For 6 crystals that contain phosphorus, effective hole mass and volume per atom were calculated with GPAW 26.7.0 at the PBEsol level, and the results are collected below.

```
crystal      structure  hole mass (mₑ)  volume per atom (Å³)
Al3InAs3P           Pm            0.23                23.435
Na3P          P6_3/mmc            0.23                23.050
Al4In2As3P3       P3m1            0.24                23.229
AlBPN           Pmc2_1            0.36                11.545
LiCrPBr           P3m1            1.17                17.468
P2Te2O9             Cc            2.43                13.223
```

Taking the 3 crystals that contain aluminium separately, their mean effective hole mass is 0.28 mₑ, and that of the others 1.28 mₑ. With some exceptions, the crystals whose volume per atom is larger show a smaller effective hole mass. For Al4In2As3P3 and Na3P, things go the other way: Al4In2As3P3 leads in volume per atom with 23.229 Å³ against 23.050 Å³, but its effective hole mass is larger, at 0.24 mₑ compared with 0.23 mₑ.

From calculations of this kind alone, it cannot be said whether every one of these crystals can be made. Some exist only on paper.